**Crystals of three elements: Poisson's ratio, shear modulus, bulk modulus and Debye temperature**

For 8 crystals of three elements, the Poisson's ratio, shear modulus, bulk modulus and Debye temperature were calculated with PET-MAD-S 1.6 using UPET 0.3.1 and are given below.

\begin{tabular}{lrrrr}
\hline
crystal & Poisson's ratio & shear modulus (GPa) & bulk modulus (GPa) & elastic Debye temperature (K) \\
\hline
Nb3Mo2N5 (R-3m) & 0.4219 & 42.6 & 258.54 & 344.92 \\
ZrWS4 (Pc) & 0.3433 & 37.7 & 107.78 & 317.89 \\
ZnCd2N2 (I4/mmm) & 0.3426 & 40.3 & 114.60 & 322.09 \\
Li3AuI4 (I4/mmm) & 0.2977 & 12.2 & 26.11 & 164.48 \\
SiSnC2 (P3m1) & 0.2164 & 119.3 & 172.54 & 662.41 \\
TiAl6W (Cmmm) & 0.1958 & 102.2 & 133.96 & 577.91 \\
ZrHf5C6 (C2/m) & 0.1836 & 172.1 & 214.61 & 543.31 \\
TaNb2N3 (R32) & 0.1824 & 209.7 & 260.17 & 664.73 \\
\hline
\end{tabular}

The Debye temperature ranges from 164.48 K for Li3AuI4 to 664.73 K for TaNb2N3. As a rule, crystals whose Debye temperature is higher also have a higher shear modulus. The tendency is not followed by SiSnC2 and ZrHf5C6. Although the Debye temperature of SiSnC2 is higher (662.41 K against 543.31 K), its shear modulus is lower than that of ZrHf5C6 (119.3 GPa against 172.1 GPa). Nearly equal Debye temperature (662.41 K for SiSnC2, 664.73 K for TaNb2N3) does not imply similar shear modulus here, as the values of 119.3 GPa and 209.7 GPa show.